I calculated the shear modulus, transverse speed of sound, Poisson's ratio and volume per atom of 8 crystals that contain tantalum with PET-OMat-S, using UPET, and collected the results in the following table.

| crystal | shear modulus (GPa) | transverse speed of sound (km/s) | Poisson's ratio | volume per atom (Å³) |
|---|---|---|---|---|
| Ta2Cr3CN4 (Amm2) | 197.90 | 4.4 | 0.23 | 9.3 |
| Ta3NbN4 (Imm2) | 218.74 | 4.1 | 0.23 | 10.8 |
| Ta4Cr3RuN4 (I4mm) | 137.27 | 3.3 | 0.30 | 11.5 |
| TiTa3Nb2C3 (Cm) | 97.27 | 3.0 | 0.30 | 13.9 |
| TaRuO4 (Cmmm) | 74.14 | 3.0 | 0.35 | 11.5 |
| Ta3SbN4O4 (Cm) | 71.93 | 3.0 | 0.35 | 13.8 |
| TaNiIr2Si4 (Pm) | 25.50 | 1.5 | 0.43 | 14.2 |
| Ta3Nb4W (Pmmm) | 24.38 | 1.4 | 0.44 | 18.0 |

Ta3Nb4W came out with the largest volume per atom, 18.0 Å³, and Ta2Cr3CN4 with the smallest volume per atom, 9.3 Å³. I found that a higher transverse speed of sound usually went together with a smaller volume per atom.

Calculations like these said nothing about whether the crystals can all be made. Some of them have never been more than paper structures.